The table covers 15 crystals that contain palladium. Their maximum zone-centre phonon frequency without LO shift, elastic constant C11 and volume per atom were not measured but calculated, using MACE-MPA-0 as implemented in MACE.

```
crystal              max. phonon at Γ, no LO shift (cm⁻¹)  C11 (GPa)  volume per atom (Å³)
FePdB2 (I-4m2)                                     579.83      277.6                   9.2
CoPdRu2Si8 (P4mm)                                  365.91      180.2                  14.7
Co4PdSi10 (I4/mmm)                                 364.66      273.1                  13.5
Ni2PdSi3 (P4mm)                                    351.19      175.6                  12.4
Ni2Pd5Si2Ge2 (P3m1)                                326.89      199.8                  15.1
NiPd (WC type)                                     247.89      259.6                  13.4
Pd4PtGe (P-6m2)                                    212.41      208.6                  15.6
Pd4GeSn (P-6m2)                                    210.43      166.4                  16.4
Fe5Pd3Pt2 (R-3m)                                   189.97      228.1                  14.4
InCuAgPd3 (P3m1)                                   181.43      192.3                  16.1
InCoAgPd3 (P3m1)                                   176.25      195.0                  16.1
FePd2Rh (Heusler)                                  176.04      124.0                  14.9
V3Cd8Pd (P4/mmm)                                   170.79       88.5                  19.2
InFeAgPd (F-43m)                                   161.35      112.3                  16.8
AgPd2Sn (F-43m)                                    154.24       98.4                  17.4
```

The maximum zone-centre phonon frequency without LO shift was highest for FePdB2 and lowest for AgPd2Sn, with values of 579.83 cm⁻¹ and 154.24 cm⁻¹. Where the volume per atom was larger, the maximum zone-centre phonon frequency without LO shift was mostly lower.

Pd4GeSn and FePd2Rh did not fit this. The volume per atom of Pd4GeSn was larger (16.4 Å³ against 14.9 Å³), but its maximum zone-centre phonon frequency without LO shift, 210.43 cm⁻¹, was higher than the 176.04 cm⁻¹ of FePd2Rh. The volume per atom was about the same for CoPdRu2Si8 (14.7 Å³) and FePd2Rh (14.9 Å³), while the maximum zone-centre phonon frequency without LO shift was not: 365.91 cm⁻¹ for CoPdRu2Si8, 176.04 cm⁻¹ for FePd2Rh.